For 13 films that contain nickel, the density of states near the Fermi level and mean nearest-neighbour distance were calculated with PBE using GPAW 26.7.0, and the results are collected in the table.

| crystal | crystal structure | film | DOS within 0.2 eV of the Fermi level (states/eV per atom) | mean nearest-neighbour distance (Å) |
|---|---|---|---|---|
| NiRu(101) | – | 8 Å, Ni at the surface | 1.508 | 2.496 |
| MnNi2Ge2(001) | Cmcm | 5.0 Å | 1.005 | 2.409 |
| Al2CoNi(110) | Pmm2 | 6.5 Å | 1.004 | 2.433 |
| Fe3Ni5Cu2(110) | – | 9 Å, Cu at the surface | 0.846 | 2.479 |
| YNi2Si2(100) | I4/mmm | 4.0 Å | 0.783 | 2.358 |
| ZrNiSi2(100) | Pmn2_1 | 5.8 Å | 0.636 | 2.453 |
| NiAs(10-10) | NiAs type | 12.6 Å | 0.634 | 2.410 |
| NiPdGe2(010) | P2_1/m | 3.6 Å | 0.623 | 2.368 |
| Co3Ni2Si10(001) | C2/m | 8.1 Å | 0.555 | 2.301 |
| Ni2Ge(001) | Pnma | 14.5 Å | 0.552 | 2.394 |
| NiSi(010) | Pmmn | 9.9 Å | 0.375 | 2.328 |
| Ni2SiGe(110) | Pmm2 | 6.9 Å | 0.369 | 2.356 |
| Ni2PtGe3(010) | – | 10 Å, Pt at the surface | 0.346 | 2.405 |

A higher density of states near the Fermi level tended to go with a larger mean nearest-neighbour distance in this set. The tendency did not hold for Co3Ni2Si10(001) and Ni2PtGe3(010). Although the density of states near the Fermi level of Co3Ni2Si10(001) was higher (0.555 states/eV per atom, compared with 0.346 states/eV per atom), its mean nearest-neighbour distance came out smaller (2.301 Å, compared with 2.405 Å). NiRu(101) gave the largest mean nearest-neighbour distance of all the crystals listed (2.496 Å), and Co3Ni2Si10(001) gave the smallest mean nearest-neighbour distance (2.301 Å).